**The mean nearest-neighbour distance and product of resistivity and mean free path of crystals of space group Cmmm that contain copper**

The unnamed code was used with r2SCAN to calculate the mean nearest-neighbour distance and product of resistivity and mean free path of 11 crystals of space group Cmmm that contain copper. The table gives the results.

<table>
<tr><th>crystal</th><th>mean nearest-neighbour distance (Å)</th><th>resistivity × mean free path (×10⁻¹⁶ Ω m²)</th></tr>
<tr><td>CuPt3</td><td>2.72</td><td>6.0</td></tr>
<tr><td>Al3Cu</td><td>2.72</td><td>6.9</td></tr>
<tr><td>Cu3Rh</td><td>2.57</td><td>7.2</td></tr>
<tr><td>Cu3Ag</td><td>2.63</td><td>7.5</td></tr>
<tr><td>Nb2CuRu</td><td>2.75</td><td>7.9</td></tr>
<tr><td>NiCu3</td><td>2.50</td><td>8.0</td></tr>
<tr><td>CuRuMo2</td><td>2.67</td><td>8.1</td></tr>
<tr><td>Nb3Cu</td><td>2.71</td><td>8.6</td></tr>
<tr><td>Ta2CuRu</td><td>2.75</td><td>8.7</td></tr>
<tr><td>CuAu3</td><td>2.80</td><td>8.9</td></tr>
<tr><td>In3Ni2Cu</td><td>2.62</td><td>11.9</td></tr>
</table>

For In3Ni2Cu, the product of resistivity and mean free path is 11.9 ×10⁻¹⁶ Ω m². No other crystal here reaches that. At the other end stands CuPt3, with 6.0 ×10⁻¹⁶ Ω m². Here the product of resistivity and mean free path does not follow the mean nearest-neighbour distance in any clear pattern. Compare Cu3Ag and In3Ni2Cu. Their mean nearest-neighbour distance is close, at 2.63 Å and 2.62 Å. Their product of resistivity and mean free path is far apart, at 7.5 ×10⁻¹⁶ Ω m² and 11.9 ×10⁻¹⁶ Ω m².